Survey of density of states near the Fermi level and maximum atomic spin moment across films that contain nickel

This table gives the density of states near the Fermi level and maximum atomic spin moment of 6 films that contain nickel. The values are results of calculations with optB86b-vdW in VASP. Before these calculations, all structures were relaxed with PBE.

| crystal | crystal structure | film | DOS within 0.2 eV of the Fermi level (states/eV per atom) | max. spin moment of an atom (μB) |
|---|---|---|---|---|
| Mn2Fe3Ni5(110) | – | 9 Å, Mn at the surface | 0.908 | 3.8 |
| FeNi(110) | – | 9 Å, Fe at the surface | 0.969 | 2.9 |
| Fe3Ni5Cu2(110) | – | 9 Å, Cu at the surface | 0.888 | 2.7 |
| Fe3Ni5Ru2(110) | – | 9 Å, Ru at the surface | 1.170 | 2.7 |
| NiCu(10-10) | R-3m | 5.8 Å | 1.115 | 0.6 |
| Ni2CuIr(110) | Pmmm | 8.5 Å | 1.556 | 0.4 |

At the top of the range lies Mn2Fe3Ni5(110), with a maximum atomic spin moment of 3.8 μB. At the bottom lies Ni2CuIr(110), with 0.4 μB. Crystals with a higher density of states near the Fermi level tend to have a smaller maximum atomic spin moment. The rule is not strict.

Not every pair follows this. FeNi(110) has a density of states near the Fermi level of 0.969 states/eV per atom, and Fe3Ni5Cu2(110) one of 0.888 states/eV per atom. The maximum atomic spin moment of FeNi(110) is larger, however, at 2.9 μB compared with 2.7 μB. Of the crystals listed, 3 contain copper. Their mean maximum atomic spin moment is 1.2 μB. The mean for the remainder is 3.1 μB.